## Results for point defects in crystals that contain arsenic: distance to the site's neighbours and substitution energy

The table lists the distance to the site's neighbours and substitution energy of 7 point defects in crystals that contain arsenic, calculated with MACE-MPA-0 in MACE.

```
crystal    crystal structure                      defect  mean distance to neighbours (Å)  substitution energy (eV)
In6As5P                 P3m1   C-doped, cell of 48 atoms                             2.29                      2.88
Al5As4P                  R3m  Ge-doped, cell of 40 atoms                             2.48                      1.67
Ga3AsP2                 P3m1  Sn-doped, cell of 24 atoms                             2.55                      1.06
Al3BiSbAs               P3m1  Zn-doped, cell of 24 atoms                             2.59                      0.24
In4SbAsP2                R3m  Mg-doped, cell of 32 atoms                             2.66                     -0.72
Ga2InAsP2               Imm2  Sn-doped, cell of 30 atoms                             2.67                      1.16
In5As4P                  R3m  Te-doped, cell of 30 atoms                             2.91                      0.22
```

The substitution energy is highest for C-doped In6As5P and lowest for Mg-doped In4SbAsP2, with values of 2.88 eV and -0.72 eV. There is a general tendency for the distance to the site's neighbours to be smaller in crystals where the substitution energy is higher. Compare Sn-doped Ga2InAsP2 and Zn-doped Al3BiSbAs: the substitution energy of Sn-doped Ga2InAsP2 is higher (1.16 eV against 0.24 eV), while its distance to the site's neighbours of 2.67 Å is larger than the 2.59 Å of Zn-doped Al3BiSbAs. Defect energies are given for neutral defects, with atoms exchanged with the pure elements.